Lattice parameter a, maximum zone-centre phonon frequency without LO shift, Poisson's ratio and elastic constant C12 across crystals with the antifluorite structure

The table below lists the lattice parameter a, maximum zone-centre phonon frequency without LO shift, Poisson's ratio and elastic constant C12 of 14 crystals with the antifluorite structure, calculated with PET-OMat-S in UPET 0.3.1.

| crystal | a (Å) | max. phonon at Γ, no LO shift (cm⁻¹) | Poisson's ratio | C12 (GPa) |
|---|---|---|---|---|
| Fe2Ni | 5.4524 | 259.0 | 0.49 | 119 |
| Ti2Ni | 5.8449 | 241.5 | 0.46 | 97 |
| Al2Pt | 5.9585 | 268.6 | 0.43 | 123 |
| Ru2P | 5.5420 | 352.7 | 0.39 | 152 |
| In2Pt | 6.4671 | 127.2 | 0.38 | 73 |
| Al2Ni | 5.6760 | 298.5 | 0.34 | 82 |
| In2Ni | 6.2326 | 165.7 | 0.32 | 51 |
| Cu2C | 4.9730 | 334.4 | 0.31 | 99 |
| Al2Cu | 5.7718 | 271.9 | 0.31 | 71 |
| In2Au | 6.6468 | 113.7 | 0.30 | 36 |
| Mg2Sn | 6.8052 | 205.4 | 0.29 | 27 |
| Co2P | 5.1547 | 400.6 | 0.28 | 110 |
| Mg2Pb | 6.9117 | 194.1 | 0.23 | 19 |
| Mg2Ge | 6.4108 | 249.1 | 0.21 | 25 |

In most cases, a crystal with a higher maximum zone-centre phonon frequency without LO shift has a smaller lattice parameter a, though this should be read as a tendency rather than a strict rule. Al2Ni is one case that doesn't fit. Its maximum zone-centre phonon frequency without LO shift of 298.5 cm⁻¹ is higher than the 259.0 cm⁻¹ of Fe2Ni. Its lattice parameter a of 5.6760 Å is larger than the 5.4524 Å of Fe2Ni. A further exception appears when we compare Mg2Sn with In2Pt. Although Mg2Sn has a higher maximum zone-centre phonon frequency without LO shift than In2Pt, 205.4 cm⁻¹ as opposed to 127.2 cm⁻¹, its lattice parameter a is larger, at 6.8052 Å compared with 6.4671 Å.